In this experiment the mean nearest-neighbour distance and density of 9 crystals of four elements were computed with rVV10, and the unnamed code was used for all runs. The table collects the results.

| crystal | mean nearest-neighbour distance (Å) | density (g/cm³) |
|---|---|---|
| BiSbTeSe2 (Cm) | 2.97 | 6.6 |
| SnBiSbSe4 (R3m) | 2.95 | 6.3 |
| GeSnSb4Se8 (C2/m) | 2.87 | 5.6 |
| CdSiTe2Se (R3m) | 2.82 | 5.8 |
| SnPbSeS (Pmc2_1) | 2.74 | 6.5 |
| Zr3TiSe3S5 (P3m1) | 2.59 | 4.3 |
| HfTi2GeS8 (Pmm2) | 2.40 | 3.8 |
| CuAgTcCl6 (R3) | 2.34 | 4.0 |
| ZnCdC2N4 (R-3m) | 1.50 | 4.4 |

In most pairs of crystals, the one with the higher density also has the larger mean nearest-neighbour distance. The density of SnPbSeS is higher than that of GeSnSb4Se8, 6.5 g/cm³ compared with 5.6 g/cm³, and still its mean nearest-neighbour distance is smaller: 2.74 Å for SnPbSeS, 2.87 Å for GeSnSb4Se8.

Splitting the table into the 6 crystals that contain selenium and the rest gives mean density values of 5.8 g/cm³ and 4.1 g/cm³. Of all crystals in the table, BiSbTeSe2 has the highest density, at 6.6 g/cm³, and HfTi2GeS8 the lowest, at 3.8 g/cm³.